The table lists formation energy and mean nearest-neighbour distance for 14 crystals that contain oxygen, calculated with MACE-MPA-0 in MACE. Mean atomic masses come from the formulas, not from the calculations.

\begin{tabular}{lrrr}
\hline
crystal & formation energy (eV/atom) & mean atomic mass (u) & mean nearest-neighbour distance (Å) \\
\hline
Bi2O3 (P-3m1) & -1.336 & 93 & 2.416 \\
InAg3O2 (Cmme) & -0.274 & 78 & 2.124 \\
BaSr2Ta3O9 (Cmmm) & -3.008 & 67 & 2.201 \\
Cs2TaNbO6 (P4/mmm) & -2.433 & 64 & 2.250 \\
Ba2TiTaO6 (P4/mmm) & -3.153 & 60 & 2.186 \\
Zr2AuAsO6 (P4/mmm) & -1.831 & 55 & 2.213 \\
ZrHf2TiO8 (P2) & -3.530 & 52 & 2.024 \\
Sr2TiO4 (I4/mmm) & -3.191 & 41 & 2.130 \\
Ga2In2SiO8 (C2/m) & -2.033 & 40 & 1.867 \\
BaCa3O4 (C2/m) & -2.880 & 40 & 2.409 \\
TiZn2SnO6 (C2/m) & -2.081 & 39 & 1.961 \\
Al4GaIn3O12 (R3) & -2.423 & 36 & 1.935 \\
Al4As3PO16 (I-4) & -2.327 & 26 & 1.680 \\
Si3GeO8 (Imm2) & -2.518 & 24 & 1.788 \\
\hline
\end{tabular}

A higher mean atomic mass is mostly found in crystals whose mean nearest-neighbour distance is larger. The trend fails for BaCa3O4 against InAg3O2. Mean nearest-neighbour distance: 2.409 Å and 2.124 Å. Mean atomic mass: 40 u and 78 u. So BaCa3O4 has the larger mean nearest-neighbour distance, yet its mean atomic mass is lower. For InAg3O2 and Sr2TiO4 the mean nearest-neighbour distance is close, 2.124 Å and 2.130 Å, while the mean atomic mass is clearly apart, 78 u and 41 u.